## Table of formation energy and band gap for crystals of space group Pmm2 that contain chlorine

In the table, 8 crystals of space group Pmm2 that contain chlorine are listed together with their formation energy and band gap, obtained from PBE+D3(BJ) calculations performed in VASP. A tendency of PBE+D3(BJ) to give band gaps smaller than measured ones is to be expected.

```json
[
  {"crystal": "VCuPCl", "formation energy (eV/atom)": -0.19, "band gap (eV)": 0.00},
  {"crystal": "SiGeBi2Cl2", "formation energy (eV/atom)": 0.02, "band gap (eV)": 0.00},
  {"crystal": "V2BrClO2", "formation energy (eV/atom)": -1.76, "band gap (eV)": 0.00},
  {"crystal": "CuRuPCl", "formation energy (eV/atom)": 0.10, "band gap (eV)": 0.00},
  {"crystal": "ZrMoPCl", "formation energy (eV/atom)": -0.74, "band gap (eV)": 0.00},
  {"crystal": "SiGeP2Cl2", "formation energy (eV/atom)": -0.03, "band gap (eV)": 0.00},
  {"crystal": "SiGeAs2Cl2", "formation energy (eV/atom)": -0.03, "band gap (eV)": 0.00},
  {"crystal": "SiGeSb2Cl2", "formation energy (eV/atom)": 0.02, "band gap (eV)": 0.00}
]
```

No tendency linking the band gap to the formation energy could be identified from these data. Separating the 4 crystals that contain germanium from the others gives mean formation energies of 0.00 eV/atom and -0.65 eV/atom, respectively. Of the crystals listed, CuRuPCl has the highest formation energy, 0.10 eV/atom, and V2BrClO2 has the lowest formation energy, -1.76 eV/atom.